In this section we compare 11 crystals of space group Imm2 that contain tungsten. With PBEsol in VASP, we calculate their mean nearest-neighbour distance, formation energy and density, which the table lists. We do not calculate the mean atomic mass. We take it from the formula of each crystal.

| crystal | mean nearest-neighbour distance (Å) | mean atomic mass (u) | formation energy (eV/atom) | density (g/cm³) |
|---|---|---|---|---|
| HfNbW2Mo2 | 2.781 | 138.50 | -0.04 | 13.271 |
| TaW3Si7Ge | 2.615 | 83.47 | -0.40 | 10.039 |
| NbV2WS8 | 2.304 | 52.93 | -0.78 | 4.896 |
| VIr4W3 | 2.633 | 171.42 | -0.25 | 19.490 |
| NbV2WSe8 | 2.431 | 84.20 | -0.48 | 6.683 |
| HfTi2WO8 | 1.975 | 48.84 | -2.92 | 7.289 |
| In2WB2 | 2.105 | 87.02 | 0.50 | 9.381 |
| TaCo2Ru2W | 2.519 | 114.13 | 0.00 | 14.151 |
| HfWGeSnO8 | 1.976 | 56.81 | -2.18 | 7.995 |
| CrOsW2O12 | 1.808 | 50.12 | -1.69 | 6.321 |
| NbV2WO8 | 1.950 | 42.22 | -2.42 | 6.566 |

As a rule, the table shows a larger mean nearest-neighbour distance for crystals whose mean atomic mass is higher. In2WB2 does not follow this trend. Its mean atomic mass is higher than that of TaW3Si7Ge (87.02 u against 83.47 u), but its mean nearest-neighbour distance is smaller (2.105 Å against 2.615 Å). The mean nearest-neighbour distance climbs steadily through the series NbV2WO8 1.950 Å, NbV2WS8 2.304 Å, NbV2WSe8 2.431 Å, in which one element moves down its group. HfNbW2Mo2 has the largest mean nearest-neighbour distance in the table (2.781 Å), and CrOsW2O12 has the smallest mean nearest-neighbour distance (1.808 Å).